For 6 crystals of space group I4mm, I ran PBEsol calculations in Quantum ESPRESSO and collected the minimum direct gap, formation energy and effective electron mass in the table below.

| crystal | minimum direct gap (eV) | formation energy (eV/atom) | electron mass (mₑ) |
|---|---|---|---|
| NaLi2CuO2 | 2.79 | -1.382 | 1.2 |
| KLi2CuO2 | 3.10 | -1.330 | 0.9 |
| RbLi2CuO2 | 3.08 | -1.275 | 0.7 |
| Ca3HfTiO7 | 2.00 | -3.209 | 0.6 |
| SrCaTi2O6 | 2.03 | -3.244 | 0.6 |
| TaNbO5 | 1.29 | -2.662 | 0.4 |

- There is a tendency for the formation energy to be higher where the minimum direct gap is larger.
- The trend breaks for SrCaTi2O6 and TaNbO5. Although SrCaTi2O6 has the larger minimum direct gap of the two (2.03 eV and 1.29 eV), its formation energy is lower, at -3.244 eV/atom against -2.662 eV/atom.
- The extremes of the formation energy are RbLi2CuO2 at -1.275 eV/atom and SrCaTi2O6 at -3.244 eV/atom.
- The formation energy rises steadily down the group in NaLi2CuO2 -1.382 eV/atom, KLi2CuO2 -1.330 eV/atom, RbLi2CuO2 -1.275 eV/atom.